**Point defects in crystals that contain fluorine: computed maximum gap near the Fermi level and maximum atomic spin moment**

The calculations covered 8 point defects in crystals that contain fluorine. They were done in the unnamed plane-wave code with HSE06. The table records the maximum gap near the Fermi level and maximum atomic spin moment for each. We did not relax the structures here. That had been done earlier with PBEsol.

| crystal | crystal structure | defect | max. gap near the Fermi level (eV) | max. spin moment of an atom (μB) |
|---|---|---|---|---|
| CdPtF6 | R-3 | F vacancy, cell of 31 atoms | 3.16 | 0.48 |
| RbBF4 | Cmcm | Zn-doped, cell of 36 atoms | 6.47 | 0.28 |
| K2TiF6 | P-3m1 | K vacancy, cell of 26 atoms | 6.66 | 0.13 |
| Fe2TeSO8F2 | C2 | O vacancy (site 3 of 4), cell of 27 atoms | 2.52 | 4.05 |
| NaLiCr2F8 | Immm | Pb-doped, cell of 36 atoms | 3.34 | 2.41 |
| SrCaF4 | P4/mmm | Sr vacancy, cell of 47 atoms | 8.36 | 0.23 |
| MnNiF4 | Cmmm | F vacancy (next to 1 Mn and 2 Ni), cell of 23 atoms | 1.82 | 4.20 |
| CoF2 | P4_2/mnm | Cu-doped, −1.6% biaxial strain in the (001) plane, cell of 24 atoms | 2.34 | 2.63 |

We saw a tendency in the table. Where the maximum atomic spin moment was larger, the maximum gap near the Fermi level was mostly smaller. The O vacancy in Fe2TeSO8F2 went against this. Its maximum atomic spin moment was larger than that of Cu-doped CoF2 (4.05 μB against 2.63 μB). Yet its maximum gap near the Fermi level was larger: 2.52 eV against 2.34 eV.